The table lists the bulk modulus, density, Young's modulus and volume per atom of 9 crystals of two elements, calculated with vdW-DF-cx in VASP 6.6.1.

| crystal | structure | bulk modulus (GPa) | density (g/cm³) | Young's modulus (GPa) | volume per atom (Å³) |
|---|---|---|---|---|---|
| CO2 | P4_2/mnm | 5 | 1.5 | 6.8 | 15.869 |
| GaP | zinc blende | 83 | 4.1 | 129.4 | 20.232 |
| BaAl2 | cubic Laves | 46 | 4.2 | 79.7 | 24.941 |
| SnC7 | P-43m | 271 | 5.2 | 465.7 | 8.109 |
| GaAs | zinc blende | 68 | 5.2 | 103.8 | 22.902 |
| VC | rock salt | 323 | 5.9 | 546.4 | 8.846 |
| NaIn3 | Cu3Au type | 33 | 6.1 | 35.8 | 25.155 |
| ZnO | rock salt | 183 | 6.9 | 177.5 | 9.824 |
| ZrRu | CsCl type | 198 | 9.4 | 224.5 | 16.968 |

- The order of the crystals by Young's modulus is the same as their order by bulk modulus, without exception.
- Separating the 3 crystals that contain carbon from the others gives mean Young's moduli of 339.6 GPa and 125.1 GPa, respectively.
- The Young's modulus ranges from 6.8 GPa for CO2 to 546.4 GPa for VC.